## Results for crystals of three elements: density and band gap

The density and band gap of 10 crystals of three elements were computed at the PBE level with the unnamed plane-wave code. The table below collects the results.

```
crystal           density (g/cm³)  band gap (eV)
ScAl3N4 (P-43m)              3.24           3.26
Ga2InP3 (P3m1)               4.23           0.78
GaIn3P4 (I-42m)              4.48           0.64
AlGa2As3 (P3m1)              4.58           0.53
SnPb5Se6 (P-3m1)             7.58           0.26
Hf2SnSe6 (P-31m)             5.78           0.15
Li3TlF2 (R-3m)               4.04           0.00
Sr2AlO (P-3m1)               3.54           0.00
NaInSe (P-6m2)               2.81           0.00
Mg3Sn2N2 (R-3m)              4.61           0.00
```

Comparing density with band gap for these crystals gave no clear tendency in either direction. Averaged over the 3 crystals that contain aluminium, the band gap was 1.26 eV. For the remaining crystals the mean was 0.26 eV. With PBE, calculated volumes usually came out slightly too large, and densities correspondingly slightly too low.